### Density of states near the Fermi level, distance to the site's neighbours and change in volume per atom of point defects in crystals that contain platinum

Below you'll find density of states near the Fermi level, distance to the site's neighbours and change in volume per atom of 8 point defects in crystals that contain platinum, as calculated with PBEsol in the unnamed code.

```
crystal        crystal structure                      defect  DOS within 0.4 eV of the Fermi level (states/eV per atom)  mean distance to neighbours (Å)  change in volume (%)
Pt5Rh                     P4/mmm  Pd-doped, cell of 54 atoms                                                      1.511                            2.743                  -0.1
FeNi6Pt                    Fm-3m  Co-doped, cell of 32 atoms                                                      1.222                            2.504                  -0.2
FeNiPt2                   P4/mmm  Au-doped, cell of 32 atoms                                                      0.967                            2.729                   1.7
CoNiPt2                     Cmmm                      25% Fe                                                      1.220                            2.642                   0.5
Al3NiCuPt                    R3m  Sn-doped, cell of 24 atoms                                                      0.494                            2.754                   1.8
Ti2Al2Cu2PtIr              P-4m2  Pb-doped, cell of 32 atoms                                                      0.496                            2.787                   2.1
PtSi                        Pnma                    12.5% Cu                                                      0.262                            2.608                  -1.4
Al6Ni3PtRu2               P4/mmm  Fe-doped, cell of 48 atoms                                                      0.427                            2.685                  -0.6
```

Pb-doped Ti2Al2Cu2PtIr has the largest change in volume per atom here (2.1 %), and PtSi with 12.5% Cu the smallest (-1.4 %). There is a tendency for change in volume per atom and distance to the site's neighbours to rise together: where the change in volume per atom is larger, the distance to the site's neighbours is usually larger too. Against the tendency, Co-doped FeNi6Pt and PtSi with 12.5% Cu stand the other way round in distance to the site's neighbours: Co-doped FeNi6Pt has the larger change in volume per atom (-0.2 % vs. -1.4 %), but a distance to the site's neighbours of 2.504 Å, which is smaller than 2.608 Å.